Table of density and volume per atom for crystals that contain beryllium

We calculate the density and volume per atom of 9 crystals that contain beryllium with PBE, using VASP 6.6.1, and collect the results below. The calculations do not produce the mean atomic mass. The formula determines it.

```
crystal	structure	mean atomic mass (u)	density (g/cm³)	volume per atom (Å³)
Be6N	Pm-3m	9.73	1.6	10.1
Be4Pd	Pm-3m	28.49	4.5	10.5
NaBe4	Pm-3m	11.81	1.6	12.5
BeB2P3	Amm2	20.59	2.5	14.0
Li6NbBe2	Fm-3m	16.95	1.8	15.7
CaBe2	I4/mmm	19.37	2.0	15.9
Be2Br3	P4/mbm	51.55	3.7	22.9
BeCd3Te4	Pmn2_1	107.08	5.5	32.2
CsBe2	fluorite	50.31	1.8	46.2
```

CsBe2 tops the table in volume per atom with 46.2 Å³. Be6N sits at the bottom with 10.1 Å³. In general, where the mean atomic mass is higher, the volume per atom is larger too. The trend fails for Be4Pd against Li6NbBe2: Be4Pd leads in mean atomic mass (28.49 u against 16.95 u), but its volume per atom is smaller (10.5 Å³ against 15.7 Å³).